# Calculated distance to the site's neighbours and change in volume per atom for indium-doped crystals

The table below lists the distance to the site's neighbours and change in volume per atom of 10 indium-doped crystals, calculated with PBEsol in the unnamed plane-wave code.

```
crystal     crystal structure                                                             defect  mean distance to neighbours (Å)  change in volume (%)
ThGeSe                 I4/mmm                                         In-doped, cell of 30 atoms                             3.03                  0.81
Ba3Al3Ga2            P6_3/mmc                                         In-doped, cell of 32 atoms                             2.84                  1.22
ZnCu2GeTe4                I-4                                         In-doped, cell of 40 atoms                             2.78                  0.44
HgSe              zinc blende                                         In-doped, cell of 32 atoms                             2.63                  0.84
CdP2                   Pna2_1                                         In-doped, cell of 24 atoms                             2.59                  0.77
Ge7Pb                    P3m1                                         In-doped, cell of 32 atoms                             2.58                  1.19
SiGe9                   I-4m2                                         In-doped, cell of 50 atoms                             2.57                  1.20
AlCuHg2S4                 I-4                                         In-doped, cell of 40 atoms                             2.53                  0.78
Si                   I4_1/amd  In-doped, +1% biaxial strain in the (001) plane, cell of 54 atoms                             2.52                  0.40
BaRuO3                   R-3m                                         In-doped, cell of 30 atoms                             2.17                  3.43
```

Of the crystals in the table, In-doped BaRuO3 has the largest change in volume per atom, 3.43 %, and In-doped Si the smallest, 0.40 %. The change in volume per atom does not appear to follow the distance to the site's neighbours in any clear way across this table.